Calculations with PBEsol in the unnamed plane-wave code gave the change in volume per atom, substitution energy, distance to the site's neighbours and density of states near the Fermi level listed here for 11 point defects in crystals that contain lanthanum.

```
crystal      crystal structure                                                             defect  change in volume (%)  substitution energy (eV)  mean distance to neighbours (Å)  DOS within 0.4 eV of the Fermi level (states/eV per atom)
La2Sb                   I4/mmm                                         As-doped, cell of 30 atoms                  -1.2                    -0.178                             3.24                                                      1.155
LaGa2PtIr                 Cmme                                         Cu-doped, cell of 30 atoms                  -0.7                     1.459                             2.45                                                      0.516
LaMnSi2                   Cmcm  Ce-doped, −1% biaxial strain in the (010) plane, cell of 32 atoms                  -0.6                     0.069                             3.13                                                      0.686
La                         fcc                                          Y-doped, cell of 36 atoms                  -0.2                     0.053                             3.63                                                      1.613
LaYZn5Pd5                 P3m1                                         Al-doped, cell of 36 atoms                   0.3                    -0.193                             2.66                                                      0.431
La3GaO                   Pm-3m                                          N-doped, cell of 35 atoms                   0.5                     2.666                             2.46                                                      0.664
LaRhSi                   P2_13                                         Ga-doped, cell of 24 atoms                   0.9                     0.951                             2.41                                                      0.550
LaCd2Ru2B               P4/mmm                                         Ag-doped, cell of 24 atoms                   1.1                     0.263                             2.24                                                      0.553
La2MgZn3Al4              P-4m2                                         Sn-doped, cell of 30 atoms                   1.2                    -0.034                             2.70                                                      0.334
La2Mg17                   R-3m                                         Ba-doped, cell of 38 atoms                   1.7                     0.016                             3.82                                                      0.477
La3SnO3                   C2/m                                         As-doped, cell of 28 atoms                   3.5                     4.436                             2.84                                                      0.227
```

Across the table, the density of states near the Fermi level tends to be lower in crystals whose change in volume per atom is larger. N-doped La3GaO and Cu-doped LaGa2PtIr go against this tendency. The change in volume per atom of N-doped La3GaO is larger (0.5 % against -0.7 %), yet its density of states near the Fermi level is higher: 0.664 states/eV per atom against 0.516 states/eV per atom. Ag-doped LaCd2Ru2B compared with Al-doped LaYZn5Pd5 gives a second exception. Its change in volume per atom is larger (1.1 % against 0.3 %), and its density of states near the Fermi level is nevertheless higher (0.553 states/eV per atom against 0.431 states/eV per atom). At 3.5 %, the change in volume per atom of As-doped La3SnO3 is the largest in the table. The smallest is that of As-doped La2Sb, at -1.2 %. Each defect is neutral, and its energy assumes that atoms are exchanged with the pure elements.